**Calculated band gap, lattice parameter a and density of crystals of space group I-42d that contain selenium**

For 7 crystals of space group I-42d that contain selenium, the band gap, lattice parameter a and density were calculated with LDA, using GPAW, and the results are collected in the following table. Unlike the other columns, the mean atomic mass is obtained from the formula alone and was not calculated. Band gaps calculated with LDA are usually smaller than measured ones. Volumes calculated with LDA are usually slightly smaller than measured ones, so the densities come out slightly too high.

```
crystal	band gap (eV)	mean atomic mass (u)	a (Å)	density (g/cm³)
CuBSe2	1.3	58.07	5.188	5.984
AlCuSe2	1.0	62.12	5.505	4.974
GaCuSe2	0.2	72.80	5.524	5.764
SiSe2	2.1	62.01	5.664	4.231
InCuSe2	0.0	84.08	5.701	5.993
Mg2SeS	2.9	39.91	5.733	2.821
LiTlSe2	0.9	92.32	5.880	5.965
```

The band gap ranges from 0.0 eV for InCuSe2 to 2.9 eV for Mg2SeS. A tendency can be seen in the table: where the band gap is larger, the mean atomic mass is usually lower. An exception to this is found in SiSe2 and CuBSe2. The band gap of SiSe2 is larger (2.1 eV against 1.3 eV), yet its mean atomic mass is higher, at 62.01 u compared with 58.07 u. Along AlCuSe2 1.0 eV, GaCuSe2 0.2 eV, InCuSe2 0.0 eV, where one element moves down its group while the rest is kept fixed, the band gap decreases steadily. The table may be divided into the 4 crystals that contain copper and the others. The mean band gap is 0.6 eV in the first group and 2.0 eV in the second.